Volume per atom and density of crystals of two elements

We calculated volume per atom and density for 13 crystals of two elements with CHGNet 0.3.0, using the chgnet package. The table gives the results. Unlike the other columns, the mean atomic mass comes from the formula alone.

```
crystal  structure  volume per atom (Å³)  mean atomic mass (u)  density (g/cm³)
Ti4H5        P-42m                  9.07                 21.83            3.996
TaBe12      I4/mmm                  8.65                 22.24            4.270
CrO2        P4_2nm                 10.06                 28.00            4.621
CrB           Cmcm                  8.33                 31.40            6.257
VS            Pnma                 13.50                 41.50            5.104
AlCo          C2/m                 12.11                 42.96            5.888
CoSi     CsCl type                 10.42                 43.51            6.933
K2Br3         R-3c                 36.59                 63.58            2.886
InP      rock salt                 21.22                 72.90            5.705
ScRu     CsCl type                 16.55                 73.01            7.324
Ti3Ir        Pm-3n                 15.89                 83.96            8.773
Zr2Ga       I4/mcm                 20.65                 84.06            6.759
Ag2Se        Pn-3m                 31.58                 98.24            5.165
```

The volume per atom ranges from 8.33 Å³ for CrB to 36.59 Å³ for K2Br3. In most cases, the volume per atom increases as the mean atomic mass does. An exception: the mean atomic mass of Ti3Ir is higher than that of K2Br3 (83.96 u against 63.58 u), whereas its volume per atom is smaller (15.89 Å³ against 36.59 Å³).